Transverse speed of sound and Poisson's ratio of crystals that contain yttrium

The rows hold 9 crystals that contain yttrium. Their transverse speed of sound and Poisson's ratio are calculated values, obtained with r2SCAN in the unnamed code. Mean atomic masses follow from the formulas. They are not results of the calculations.

\begin{tabular}{lrrrr}
\hline
crystal & structure & transverse speed of sound (km/s) & mean atomic mass (u) & Poisson's ratio \\
\hline
YTlO3 & R32 & 2.4 & 68.26 & 0.3605 \\
Y2Sc5AlN8 & P4/mmm & 5.6 & 33.85 & 0.2030 \\
YScN2 & P4/mmm & 5.3 & 40.47 & 0.1945 \\
Lu5Y2GaN8 & P4/mmm & 3.8 & 77.15 & 0.1978 \\
YPtBi & half-Heusler & 2.1 & 164.32 & 0.2955 \\
YCd3 & Fm-3m & 1.8 & 106.53 & 0.3282 \\
YNiBi & half-Heusler & 2.5 & 118.86 & 0.2420 \\
YCd4PO4 & P4/mmm & 2.5 & 63.35 & 0.3218 \\
YSc3O6 & Pmn2\_1 & 3.4 & 31.98 & 0.3207 \\
\hline
\end{tabular}

The transverse speed of sound of Y2Sc5AlN8 is the highest here, at 5.6 km/s. That of YCd3 is the lowest, at 1.8 km/s. Poisson's ratio and transverse speed of sound run in opposite directions, as a rule. A higher Poisson's ratio mostly comes with a lower transverse speed of sound. Compare YCd4PO4 with YPtBi. The Poisson's ratio is 0.3218 for YCd4PO4 and 0.2955 for YPtBi. The transverse speed of sound is 2.5 km/s and 2.1 km/s. So YCd4PO4 has the higher Poisson's ratio and yet the higher transverse speed of sound. The mean transverse speed of sound is 4.9 km/s for the 3 crystals that contain nitrogen, and 2.5 km/s for the rest.